For 10 crystals of two elements, the density and volume per atom were obtained from revPBE+D3(BJ) calculations in the unnamed plane-wave code and are collected in the following table. The values of the mean atomic mass follow from the formula of each crystal and are not computed quantities.

```
crystal  structure  density (g/cm³)  mean atomic mass (u)  volume per atom (Å³)
PbTe     CsCl type             9.27                 167.4                  30.0
SnSe          Pnma             6.39                  98.8                  25.7
HfN      rock salt            13.95                  96.2                  11.5
RbBr     rock salt             3.27                  82.7                  42.0
TaSi2       P6_422             9.44                  79.0                  13.9
Ta2O5         P2/m             7.49                  63.1                  14.0
SnS2     CdI2 type             4.67                  60.9                  21.7
CeO2      fluorite             7.13                  57.4                  13.4
TiC      rock salt             5.11                  29.9                   9.7
AlN       wurtzite             3.29                  20.5                  10.3
```

On the whole, crystals with a larger volume per atom are found to have a higher mean atomic mass. This tendency does not hold for SnS2 and HfN. Although SnS2 has the larger volume per atom of the two (21.7 Å³ against 11.5 Å³), its mean atomic mass, 60.9 u, is lower than that of HfN, 96.2 u. The trend is not followed by RbBr and SnSe either. With 42.0 Å³, RbBr has the larger volume per atom of the two (compared with 25.7 Å³ for SnSe), but its mean atomic mass of 82.7 u is lower than that of SnSe, 98.8 u.